Using VASP 6.6.1 and r2SCAN, I worked out the band gap on the k-point mesh and maximum atomic spin moment of 14 crystals of space group Imma that contain oxygen. The results are gathered in the table. Before these calculations, I had relaxed the crystal structures with PBE+U. Gaps under 0.1 eV are given as zero.

\begin{tabular}{lrr}
\hline
crystal & gap on the k-point mesh (eV) & max. spin moment of an atom (μB) \\
\hline
CsVMoO6 & 1.6 & 0.00 \\
LiCoSnO4 & 1.9 & 0.00 \\
NaVAlO4 & 0.9 & 0.97 \\
NiAgSnO4 & 0.0 & 1.34 \\
Na2VNiO4 & 0.7 & 1.63 \\
LiVSnO4 & 0.8 & 1.84 \\
ZnCrNiO4 & 0.0 & 2.64 \\
CrAlNiO4 & 1.6 & 2.86 \\
CrAgSnO4 & 0.8 & 2.93 \\
AlGaFeO4 & 0.1 & 3.60 \\
GaFeBiO4 & 0.0 & 3.65 \\
Ba2ScFeO5 & 2.2 & 3.82 \\
MnCrGaO4 & 0.0 & 4.35 \\
MnAlInO4 & 1.7 & 4.49 \\
\hline
\end{tabular}

In this table I find no clear connection between the band gap on the k-point mesh and the maximum atomic spin moment. If I separate the 4 crystals that contain vanadium from the others, their mean maximum atomic spin moment comes to 1.11 μB, compared with 2.97 μB.